The following values of Fermi velocity and density of states near the Fermi level for 9 crystals of two elements are calculated, not measured. The calculations used optB86b-vdW as implemented in VASP 6.6.1. Structural relaxation was carried out separately, with PBEsol, before these values were calculated. No calculation is needed for the mean atomic mass, which is determined by the formula.

```
crystal  structure  mean Fermi velocity (×10⁵ m/s)  mean atomic mass (u)  DOS within 0.2 eV of the Fermi level (states/eV per atom)
CuO       P4_2/mmc                           2.945                 39.77                                                       0.56
TiGe2         Immm                           5.502                 64.38                                                       0.56
CoRu          Cmcm                           2.539                 80.00                                                       1.29
YSe      rock salt                           8.490                 83.94                                                       0.50
TiTa          Cmmm                           3.665                114.41                                                       1.73
FeCo3         R-3m                           2.882                 58.16                                                       1.15
VNi2          Immm                           3.537                 56.11                                                       0.85
ScS      rock salt                           7.435                 38.51                                                       0.51
FeNi          R-3m                           3.395                 57.27                                                       0.94
```

The density of states near the Fermi level ranges from 0.50 states/eV per atom for YSe to 1.73 states/eV per atom for TiTa. On the whole, the Fermi velocity tends to be lower where the density of states near the Fermi level is higher. TiTa and CuO run against this trend. The density of states near the Fermi level of TiTa is higher (1.73 states/eV per atom versus 0.56 states/eV per atom), while its Fermi velocity is higher (3.665 ×10⁵ m/s versus 2.945 ×10⁵ m/s).